Listed below are 15 crystals that contain nickel. For each, the density of states near the Fermi level and mean nearest-neighbour distance were calculated with LDA, using CP2K 2026.2.

| crystal | DOS within 0.2 eV of the Fermi level (states/eV per atom) | mean nearest-neighbour distance (Å) |
|---|---|---|
| NiSi (CsCl type) | 0.27 | 2.40 |
| ZrNiSi2 (Pmn2_1) | 0.28 | 2.42 |
| YNi2B2C (I4/mmm) | 0.45 | 1.83 |
| NiS (P4/nmm) | 1.06 | 2.17 |
| CaNi2Si2 (I4/mmm) | 0.57 | 2.41 |
| NiGe (zinc blende) | 0.50 | 2.23 |
| LaNi2Sn2 (I4/mmm) | 0.78 | 2.65 |
| Co2NiGe6 (P-3m1) | 0.30 | 2.38 |
| ZrTi2NiSi4 (Pm) | 0.57 | 2.39 |
| NiAg2Sn (Heusler) | 0.48 | 2.74 |
| NiTeSe (P3m1) | 0.48 | 2.44 |
| YNi5 (P6/mmm) | 1.01 | 2.43 |
| AlNi (Cmcm) | 0.41 | 2.34 |
| Ni3Se2 (R32) | 0.39 | 2.32 |
| YNiC2 (Amm2) | 0.32 | 1.80 |

No clear link between the density of states near the Fermi level and the mean nearest-neighbour distance appears in these data. NiAg2Sn has the largest mean nearest-neighbour distance, with 2.74 Å. YNiC2 has the smallest, with 1.80 Å.